Listed below are the maximum gap near the Fermi level, distance to the site's neighbours and change in volume per atom of 10 point defects in crystals that contain bismuth, as calculated with PBE+D3(BJ) in Quantum ESPRESSO 7.5.

```
crystal,crystal structure,defect,max. gap near the Fermi level (eV),mean distance to neighbours (Å),change in volume (%)
BiSBr,Pnma,"Cd-doped, cell of 24 atoms",1.537,2.7516,-0.5
BiSCl,Pnma,25% P,1.194,2.6853,-0.4
BiTeCl,P6_3mc,"25% Sb, +4.5% biaxial strain in the (0001) plane",0.452,2.9720,-1.1
CuBiSCl2,Cmcm,"I-doped, cell of 30 atoms",0.450,2.7889,4.5
Bi2TeSe2,R-3m,25% As,0.410,2.8229,-2.3
Bi2Se3,R-3m,"8.33% Cl, −1% biaxial strain in the (0001) plane",0.409,2.9018,0.5
BiI,C2/m,"Te-doped, cell of 24 atoms",0.400,2.9582,-1.7
Bi2Te3,R-3m,7.14% Pb,0.272,3.1940,-0.2
Bi3Te2Se,P3m1,12.5% S,0.270,2.8124,-0.5
Ca3BiN,Pm-3m,25% Sn,0.208,3.3996,-0.1
```

The largest maximum gap near the Fermi level in the table is found for Cd-doped BiSBr (1.537 eV), and the smallest maximum gap near the Fermi level for Ca3BiN with 25% Sn (0.208 eV). Crystals with a larger maximum gap near the Fermi level tend to have a smaller distance to the site's neighbours. One deviation is seen for BiTeCl with 25% Sb compared with Bi3Te2Se with 12.5% S: the maximum gap near the Fermi level is larger for BiTeCl with 25% Sb (0.452 eV) than for Bi3Te2Se with 12.5% S (0.270 eV), whereas the distance to the site's neighbours of BiTeCl with 25% Sb (2.9720 Å) is larger than that of Bi3Te2Se with 12.5% S (2.8124 Å). A mean maximum gap near the Fermi level of 1.060 eV is obtained for the 3 crystals that contain sulfur, and one of 0.346 eV for the rest.